Each row below is one of 7 crystals that contain tungsten, with its mean nearest-neighbour distance, formation energy and density as calculated by VASP using PBEsol.

| crystal | structure | mean nearest-neighbour distance (Å) | formation energy (eV/atom) | density (g/cm³) |
|---|---|---|---|---|
| V2ReW | Heusler | 2.62 | -0.253 | 14.1 |
| TaAl2W3Mo2 | C2 | 2.56 | -0.162 | 13.2 |
| WSiO4 | Pmmm | 1.83 | -2.221 | 7.9 |
| SrNiWAs2 | I-4m2 | 2.61 | -0.431 | 8.1 |
| Ta4Cr3WN8 | P-6m2 | 2.12 | -0.880 | 12.6 |
| ZrHf2TiWN5 | Imm2 | 2.18 | -1.578 | 11.6 |
| InAgW2O8 | P2/c | 1.91 | -1.836 | 8.0 |

Of all entries, WSiO4 has the smallest mean nearest-neighbour distance and V2ReW the largest, at 1.83 Å and 2.62 Å respectively. On the whole, formation energy and mean nearest-neighbour distance rise together here: a higher formation energy usually comes with a larger mean nearest-neighbour distance. The trend does not hold for TaAl2W3Mo2 and V2ReW. TaAl2W3Mo2 has a higher formation energy than V2ReW (-0.162 eV/atom and -0.253 eV/atom). Its mean nearest-neighbour distance of 2.56 Å is still smaller than the 2.62 Å of V2ReW.